Calculations with EAM in LAMMPS gave mean nearest-neighbour distance and surface energy for 17 films with (110) faces that contain palladium, as tabulated below.

| crystal | crystal structure | film | mean nearest-neighbour distance (Å) | surface energy (J/m²) |
|---|---|---|---|---|
| PdPt(110) | P4/mmm | 17.5 Å | 2.7104 | 2.01 |
| CoNiPd2(110) | Pmmm | 4.3 Å | 2.5349 | 1.62 |
| PdPt2(110) | I4/mmm | 7.8 Å | 2.6860 | 2.09 |
| Pd3Pt2(110) | Immm | 9.1 Å | 2.6601 | 1.83 |
| Ni2PdPt(110) | Pmmm | 6.5 Å | 2.5402 | 1.96 |
| CoNi2Pd2(110) | I4mm | 5.6 Å | 2.5273 | 1.71 |
| AuPd(110) | CsCl type | 6.8 Å | 2.6834 | 1.24 |
| NiPd(110) | P4/mmm | 9.4 Å | 2.5944 | 1.64 |
| FeCo2Pd(110) | P4mm | 3.7 Å | 2.4522 | 1.88 |
| Fe2CoPd(110) | P4/mmm | 7.8 Å | 2.4736 | 1.74 |
| CoNiPd(110) | I4mm | 5.5 Å | 2.5005 | 1.76 |
| NiAu2Pd(110) | P4/mmm | 8.3 Å | 2.6410 | 1.32 |
| Co2NiPd(110) | Pmmm | 8.3 Å | 2.5116 | 1.71 |
| Fe3Pd2Pt(110) | P4/mmm | 5.8 Å | 2.5808 | 2.02 |
| FeCoPd(110) | I4mm | 3.9 Å | 2.4709 | 1.83 |
| Fe2PdPt(110) | Pmmm | 8.7 Å | 2.5425 | 2.00 |
| PdPt3Mo2(110) | Pmm2 | 4.5 Å | 2.6582 | 1.96 |

Mean nearest-neighbour distance does not follow surface energy in any clear way across this table. At the top of the mean nearest-neighbour distance range is PdPt(110) with 2.7104 Å. At the bottom is FeCo2Pd(110) with 2.4522 Å.